We calculated degree of spin polarisation near the Fermi level, density of states near the Fermi level and maximum atomic spin moment for 10 crystals that contain silicon with optB88-vdW, using VASP, and put the results in the table below. The geometries come from an earlier relaxation with PBEsol. The mean atomic mass is fixed by the formula alone and isn't an output of the calculations.

```
crystal,structure,degree of spin polarisation (%),mean atomic mass (u),DOS within 0.2 eV of the Fermi level (states/eV per atom),max. spin moment of an atom (μB)
TaMnSi2Pb2,C2/m,26.47,118,0.61,3.4
TiSi2SnC2,Imm2,4.05,41,0.49,0.7
Mn2SiGe,P2_1,46.11,53,0.68,1.1
MnSi,zinc blende,17.32,42,0.63,2.5
Mn2ZnNi4Si,R-3m,23.42,55,0.63,3.2
Co3Pd2PtSi3,Amm2,35.49,74,0.87,0.4
Ca2FeMoSi2,P-4m2,24.35,48,0.67,2.1
NbMnSi2Pb2,C2/m,23.94,103,0.63,3.4
TiMnSi2Pb2,C2/m,25.29,96,0.71,3.5
HfMnSi2Pb2,C2/m,29.28,117,0.64,3.5
```

There's a general trend here: the higher the degree of spin polarisation near the Fermi level, the higher the density of states near the Fermi level, more or less. One exception is TaMnSi2Pb2 against MnSi: TaMnSi2Pb2 has the higher degree of spin polarisation near the Fermi level (26.47 % versus 17.32 %), but its density of states near the Fermi level is lower, 0.61 states/eV per atom versus 0.63 states/eV per atom. HfMnSi2Pb2 and TiMnSi2Pb2 don't follow it either: HfMnSi2Pb2 has the higher degree of spin polarisation near the Fermi level, 29.28 % to 25.29 % for TiMnSi2Pb2, but a density of states near the Fermi level of 0.64 states/eV per atom, which is lower than the 0.71 states/eV per atom of TiMnSi2Pb2. Mn2SiGe has the highest degree of spin polarisation near the Fermi level here, 46.11 %. At the other end is TiSi2SnC2, with 4.05 %.